**Mean nearest-neighbour distance and minimum direct gap across crystals of space group Amm2**

For 15 crystals of space group Amm2 I calculated the mean nearest-neighbour distance and minimum direct gap with r2SCAN, using VASP 6.6.1. The results are in the table below.

| crystal | mean nearest-neighbour distance (Å) | minimum direct gap (eV) |
|---|---|---|
| MgCd3Se4 | 2.617 | 1.446 |
| TiPN3 | 1.694 | 0.900 |
| Y3BiSe2O4 | 2.433 | 2.556 |
| Al4SbAs3 | 2.486 | 1.139 |
| Al2Ga2SbP3 | 2.403 | 0.518 |
| MgCd3O4 | 2.076 | 0.720 |
| YScAlN3 | 2.126 | 0.827 |
| ZrHfTi2O8 | 1.979 | 2.844 |
| B4AsP3 | 1.970 | 1.464 |
| Al3InP4 | 2.386 | 1.800 |
| Ag5PS4Cl2 | 2.337 | 2.140 |
| MgCd3Te4 | 2.818 | 1.515 |
| MgCd3S4 | 2.497 | 1.984 |
| MgSiSb2O8 | 1.832 | 1.781 |
| AlB3P4 | 2.026 | 0.871 |

The largest minimum direct gap in the table belongs to ZrHfTi2O8 (2.844 eV), the smallest to Al2Ga2SbP3 (0.518 eV). Knowing the minimum direct gap of a crystal here tells you little about its mean nearest-neighbour distance. For the crystals that contain aluminium, 5 in all, the minimum direct gap averages 1.031 eV. For the remaining ones it averages 1.735 eV.